Listed below are the volume per atom and lattice parameter c of 6 crystals with the rutile structure. All values were obtained from calculations with HSE06 in the unnamed code.

| crystal | volume per atom (Å³) | c (Å) |
|---|---|---|
| GeO2 | 9.3 | 2.86 |
| TiO2 | 10.3 | 2.94 |
| MgF2 | 11.0 | 3.05 |
| SnO2 | 12.0 | 3.19 |
| Ti2N | 12.1 | 3.00 |
| ZrO2 | 12.8 | 3.25 |

The volume per atom ranges from 9.3 Å³ for GeO2 to 12.8 Å³ for ZrO2. For most entries, a larger volume per atom is accompanied by a larger lattice parameter c. An exception is found in Ti2N and MgF2: Ti2N has the larger volume per atom of the two (12.1 Å³ against 11.0 Å³), yet its lattice parameter c is smaller than that of MgF2 (3.00 Å against 3.05 Å).